The following table covers 14 crystals of four elements and gives their effective hole mass, band gap and effective electron mass as calculated with MGGAC in VASP. We relax all structures with HSE06 before these calculations. Unlike the other columns, the mean atomic mass follows from the formula rather than from the calculations.

| crystal | structure | hole mass (mₑ) | band gap (eV) | electron mass (mₑ) | mean atomic mass (u) |
|---|---|---|---|---|---|
| Mg2CdHg2Te5 | C222_1 | 0.349 | 1.8 | 0.17 | 120.0 |
| Sc2AlInN4 | P4mm | 0.614 | 0.9 | 0.33 | 36.0 |
| LiAl2AgSe4 | I-4 | 1.618 | 3.3 | 0.26 | 60.6 |
| LiAl2AgS4 | I-4 | 1.725 | 3.6 | 0.48 | 37.1 |
| MgSn2SeS2 | I4/mmm | 0.227 | 0.8 | 0.35 | 67.5 |
| YSc2InN4 | P4mm | 0.431 | 1.0 | 0.33 | 43.7 |
| AlGa2Ag3S6 | P31m | 0.701 | 1.9 | 0.42 | 56.9 |
| LiAl2AgTe4 | I-4 | 0.628 | 3.0 | 0.44 | 84.9 |
| Sc2GeSnO7 | Cm | 2.202 | 4.7 | 0.51 | 35.7 |
| MgGe2SeS2 | I4/mmm | 0.124 | 0.8 | 0.18 | 52.1 |
| Mg5HgSe2S4 | P3m1 | 0.604 | 2.3 | 0.33 | 50.7 |
| MgPb2SeS2 | I4/mmm | 0.519 | 1.6 | 0.32 | 97.0 |
| Zn4SiGeO8 | I-4 | 2.881 | 3.1 | 0.32 | 35.0 |
| SrGe2PbO6 | R-3m | 1.505 | 0.8 | 0.20 | 53.6 |

At 2.881 mₑ, the effective hole mass of Zn4SiGeO8 is the largest in the set. MgGe2SeS2 has the smallest, 0.124 mₑ. In general, where the effective hole mass is larger, the band gap is larger too. SrGe2PbO6 and Mg2CdHg2Te5 go the other way. SrGe2PbO6 has the larger effective hole mass, 1.505 mₑ against 0.349 mₑ, and still its band gap is smaller, 0.8 eV against 1.8 eV. Replacing one element by the next in its group raises the effective hole mass each time: MgGe2SeS2 0.124 mₑ, MgSn2SeS2 0.227 mₑ, MgPb2SeS2 0.519 mₑ. For the 3 crystals that contain oxygen, the effective hole mass averages 2.196 mₑ. The rest average 0.685 mₑ.